## Computed defect formation energy and maximum atomic spin moment of point defects in crystals that contain cobalt

The table below lists 14 point defects in crystals that contain cobalt with their defect formation energy and maximum atomic spin moment, all calculated with PBEsol in Quantum ESPRESSO.

\begin{tabular}{lrrrr}
\hline
crystal & crystal structure & defect & defect formation energy (eV) & max. spin moment of an atom (μB) \\
\hline
FeCoPd & Imm2 & Fe-on-Co antisite, cell of 27 atoms & -0.03 & 2.8 \\
Fe7Co & I4/mmm & Fe vacancy (site 1 of 3), −2.4\% biaxial strain in the (001) plane, cell of 31 atoms & 2.15 & 2.5 \\
NaCoO2 & R-3m & Co vacancy, cell of 27 atoms & 2.75 & 0.3 \\
FeCo2Si & Heusler & Co vacancy, cell of 31 atoms & 0.68 & 2.7 \\
MnFeCo3Ni3 & R-3m & Co-on-Fe antisite, cell of 32 atoms & 0.16 & 2.8 \\
AlCoNi & P3m1 & Ni vacancy, cell of 26 atoms & 1.90 & 1.4 \\
TiCoCuO4 & Imma & Co-on-Ti antisite, cell of 28 atoms & 5.31 & 0.1 \\
Li2NbCo3O8 & R-3m & Co vacancy, cell of 27 atoms & 2.91 & 0.5 \\
Al4CoNiRu2 & R-3m & Co-on-Al antisite (8-fold site), cell of 32 atoms & 2.16 & 1.8 \\
CoAgO2 & R-3m & Co-on-Ag antisite, cell of 28 atoms & 0.81 & 1.6 \\
Al4Co3Ir & P4/mmm & Al-on-Co antisite (site 3 of 3), cell of 32 atoms & 1.72 & 0.1 \\
LiCoO2 & R-3m & Co vacancy, cell of 27 atoms & 2.43 & 0.3 \\
Co & fcc & C interstitial, cell of 28 atoms & 0.47 & 1.7 \\
Al2CoNi3 & P4mm & Ni vacancy (site 2 of 3), cell of 23 atoms & 1.05 & 1.0 \\
\hline
\end{tabular}

Crystals with a larger maximum atomic spin moment tend to have a lower defect formation energy, though not in every case. One exception is the Co-on-Al antisite in Al4CoNiRu2 compared with the Ni vacancy in Al2CoNi3: the Co-on-Al antisite in Al4CoNiRu2 has the larger maximum atomic spin moment of the two (1.8 μB against 1.0 μB), yet its defect formation energy is higher (2.16 eV against 1.05 eV). The same happens with the Co vacancy in Li2NbCo3O8 and the Al-on-Co antisite in Al4Co3Ir. The maximum atomic spin moment of the Co vacancy in Li2NbCo3O8, at 0.5 μB, is larger than the 0.1 μB of the Al-on-Co antisite in Al4Co3Ir, but the defect formation energy of the Co vacancy in Li2NbCo3O8 is higher, at 2.91 eV against 1.72 eV. If we take only the 4 crystals that contain iron, the mean maximum atomic spin moment is 2.7 μB. For the rest it is 0.9 μB. These are neutral defects, and the energies refer to exchange of atoms with the pure elements.